## Computed surface energy and minimum direct gap for a set of films that contain gallium

Each of the 10 films that contain gallium in the table has its surface energy and minimum direct gap from a calculation with PBEsol, run in VASP.

```
crystal	crystal structure	film	surface energy (J/m²)	minimum direct gap (eV)
AlGa3Sb4(010)	Cm	10.8 Å	0.58	0.5
Ga4InP5(11-20)	R3m	5.9 Å	0.84	0.6
Al2GaP2N(100)	Imm2	7.2 Å	0.95	0.6
GaInAs2(010)	Cm	6.2 Å	0.63	0.7
ZnGaTlO4(11-20)	R3m	5.1 Å	0.92	0.7
GaCuO2(11-20)	P6_3/mmc	5.9 Å	1.00	0.8
GaIn2As3(100)	I-4m2	8.4 Å	0.57	0.8
GaAgTe2(110)	I-42d	11.1 Å	0.31	1.2
AlGaInN3(010)	Cm	9.8 Å	1.74	1.2
Ga2In2SbAs3(11-20)	R3m	4.2 Å	0.45	1.5
```

For these crystals, the minimum direct gap and the surface energy appear unrelated.